## Crystals of space group P3m1, electron–phonon coupling constant and longitudinal speed of sound

The table below lists electron–phonon coupling constant and longitudinal speed of sound for 8 crystals of space group P3m1, all calculated with r2SCAN in the unnamed code.

| crystal | electron–phonon coupling λ | longitudinal speed of sound (km/s) |
|---|---|---|
| NbMoN | 1.573 | 6.6 |
| TaSiC2 | 0.960 | 6.7 |
| HfTiCN | 0.630 | 6.9 |
| WMoC | 0.560 | 6.4 |
| AlCuIr | 0.464 | 5.1 |
| HfNbSi | 0.454 | 4.7 |
| AlNiCu | 0.227 | 5.8 |
| TaVC | 0.185 | 6.2 |

The electron–phonon coupling constant of NbMoN is largest in the table at 1.573, while that of TaVC is smallest at 0.185. In most cases the crystal with the larger electron–phonon coupling constant also has the higher longitudinal speed of sound. Compare NbMoN with HfTiCN: electron–phonon coupling constant is 1.573 and 0.630, longitudinal speed of sound is 6.6 km/s and 6.9 km/s. So NbMoN has the larger electron–phonon coupling constant but the lower longitudinal speed of sound.